Comparing crystals of space group P-3m1 by band gaps

Using HSEsol in VASP 6.6.1, we calculated the band gaps of 15 crystals of space group P-3m1, and the results are collected in the table below. The structures used here come from an earlier relaxation with PBE+D3(BJ), a different method from the one used for the values. Mean atomic masses come straight from the formulae rather than from the calculations. These results do not reveal whether each crystal can be produced in practice. A few of them exist only on paper.

| crystal | mean atomic mass (u) | band gap (eV) |
|---|---|---|
| ZrHf3Se8 | 104.9 | 0.8 |
| HfSnSe4 | 102.2 | 0.9 |
| ReSeS | 99.1 | 0.0 |
| GeSn3Se8 | 88.4 | 0.6 |
| In2SeS | 85.2 | 1.3 |
| ZrHfSe2S2 | 82.0 | 0.6 |
| Hf2TiSe2S4 | 76.8 | 0.5 |
| GaInSeS | 73.9 | 1.4 |
| PtSnS4 | 73.7 | 1.2 |
| Sn2SeS3 | 68.8 | 1.7 |
| Ga2SeS | 62.6 | 1.9 |
| HfTiS4 | 59.1 | 0.8 |
| ZrSnS4 | 56.4 | 1.5 |
| NiO2 | 30.2 | 2.2 |
| MgAl2H8 | 7.8 | 5.6 |

The band gap spans the range from 0.0 eV for ReSeS to 5.6 eV for MgAl2H8. A larger band gap tends to go with a lower mean atomic mass in this table.

One pair that breaks the pattern is HfSnSe4 and Hf2TiSe2S4. Although HfSnSe4 has a larger band gap (0.9 eV, compared with 0.5 eV for Hf2TiSe2S4), its mean atomic mass is higher (102.2 u, compared with 76.8 u). Those 10 crystals that contain selenium come out at 1.0 eV for the mean band gap, and the remaining crystals at 2.3 eV.